This table brings together the minimum direct gaps of 9 crystals that contain sulfur. The numbers come from calculations with HSE06 in VASP. Before these calculations, all structures had been relaxed with PBE. The mean atomic mass in the table is not a calculated result but follows directly from each formula.

```json
[
  {"crystal": "MgS (P6_3mc)", "minimum direct gap (eV)": 4.45, "mean atomic mass (u)": 28.2},
  {"crystal": "Mg4Se3S (R3m)", "minimum direct gap (eV)": 3.55, "mean atomic mass (u)": 45.8},
  {"crystal": "Mg2TeS (P-4m2)", "minimum direct gap (eV)": 2.56, "mean atomic mass (u)": 52.1},
  {"crystal": "SrZrAg2S4 (Cmm2)", "minimum direct gap (eV)": 1.97, "mean atomic mass (u)": 65.4},
  {"crystal": "Ba2ZnSO6 (Fm-3m)", "minimum direct gap (eV)": 1.17, "mean atomic mass (u)": 46.8},
  {"crystal": "TiZnTl2S4 (C2/m)", "minimum direct gap (eV)": 1.08, "mean atomic mass (u)": 81.3},
  {"crystal": "Sc2CdS4 (spinel)", "minimum direct gap (eV)": 2.00, "mean atomic mass (u)": 47.2},
  {"crystal": "Ba2S3 (I4_1md)", "minimum direct gap (eV)": 2.67, "mean atomic mass (u)": 74.2},
  {"crystal": "CdHgS2 (P-4m2)", "minimum direct gap (eV)": 1.16, "mean atomic mass (u)": 94.3}
]
```

On the whole, the minimum direct gap and the mean atomic mass run against each other: where the minimum direct gap is larger, the mean atomic mass tends to be lower. An exception to this trend shows up with Ba2S3 and Ba2ZnSO6. Although Ba2S3 has the larger minimum direct gap of the two (2.67 eV against 1.17 eV), its mean atomic mass is higher, at 74.2 u against 46.8 u.